Comparing outward shift of the neighbours and maximum shift of a host atom across point defects in crystals that contain tin

In this section we compare 11 point defects in crystals that contain tin. With PET-OMat-S in UPET, we calculate their outward shift of the neighbours and maximum shift of a host atom, which the table lists.

| crystal | crystal structure | defect | mean outward shift of neighbours (Å) | max. shift of a host atom (Å) |
|---|---|---|---|---|
| Si2GeSn | P3m1 | Si vacancy (next to 1 Ge and 3 Sn), cell of 35 atoms | -0.298 | 0.35 |
| Fe3Sn | Fm-3m | Sn vacancy, cell of 31 atoms | -0.510 | 0.91 |
| Si2Ge3Sn | P3m1 | Si vacancy (next to 1 Ge and 3 Si), cell of 23 atoms | -0.533 | 1.93 |
| SiSn | P3m1 | Sn vacancy (site 1 of 3), cell of 23 atoms | -0.794 | 2.53 |
| SnSeS | R3m | Sn vacancy (site 2 of 2), cell of 23 atoms | -0.017 | 0.08 |
| Si3Sn2C5 | R3m | C vacancy (site 4 of 5), cell of 29 atoms | 0.070 | 0.15 |
| LiSn2SbO6 | R3 | Sn vacancy (site 1 of 2), cell of 29 atoms | 0.218 | 2.95 |
| Li7Sn2 | Cmmm | Li-on-Sn antisite (next to 13 Li and 1 Sn), cell of 36 atoms | 0.084 | 0.16 |
| Si2GeSn3N8 | Imm2 | Sn vacancy (6-fold site), cell of 27 atoms | 0.068 | 0.14 |
| Ti5SnN6 | C2/m | Ti vacancy (site 3 of 3), cell of 23 atoms | 0.122 | 0.15 |
| Sn3Pb3Se5S | P3m1 | Sn vacancy (site 2 of 3), cell of 35 atoms | 0.145 | 0.20 |

- At 0.218 Å, the outward shift of the neighbours of the Sn vacancy in LiSn2SbO6 is the largest outward shift of the neighbours in the table. The smallest outward shift of the neighbours belongs to the Sn vacancy in SiSn, with -0.794 Å.
- The maximum shift of a host atom does not follow the outward shift of the neighbours in any clear way here.
- The 5 crystals that contain silicon have a mean outward shift of the neighbours of -0.297 Å, while the others average 0.007 Å.